Each row of the table is one of 8 films that contain nitrogen, and the columns give the mean nearest-neighbour distance, minimum direct gap and ionisation energy. All values come from calculations with PBEsol, run in VASP 6.6.1.

```
crystal          crystal structure                    film  mean nearest-neighbour distance (Å)  minimum direct gap (eV)  ionisation energy (eV)
Al5B2N7(110)                     –  11 Å, B at the surface                                1.742                    1.413                     6.5
P3N5(100)                     Imm2                   5.2 Å                                1.570                    1.491                     5.7
ZnSiN2(11-20)                 P3m1                   6.1 Å                                1.754                    1.319                     5.4
AlBPN(11-20)                   R3m                   7.9 Å                                1.708                    1.291                     5.2
GaInN2(010)                 Pmc2_1                  11.7 Å                                1.979                    0.525                     5.2
Sc3Al2N5(100)                 C2/m                  13.3 Å                                2.008                    0.329                     4.9
Sc2AlIn3N6(010)               C2/m                  14.4 Å                                2.145                    0.414                     3.9
YSc4N5(110)                   C2/m                   9.1 Å                                2.091                    0.838                     3.5
```

Of all crystals in the table, P3N5(100) has the largest minimum direct gap (1.491 eV) and Sc3Al2N5(100) the smallest (0.329 eV). There is a tendency, with some exceptions, for the mean nearest-neighbour distance to be smaller in crystals where the minimum direct gap is larger. Compare Al5B2N7(110) with AlBPN(11-20). Although Al5B2N7(110) has the larger minimum direct gap (1.413 eV, against 1.291 eV for AlBPN(11-20)), its mean nearest-neighbour distance of 1.742 Å is larger than the 1.708 Å of AlBPN(11-20). Among the crystals, 3 contain scandium. Their mean minimum direct gap is 0.527 eV, compared with 1.208 eV for the others.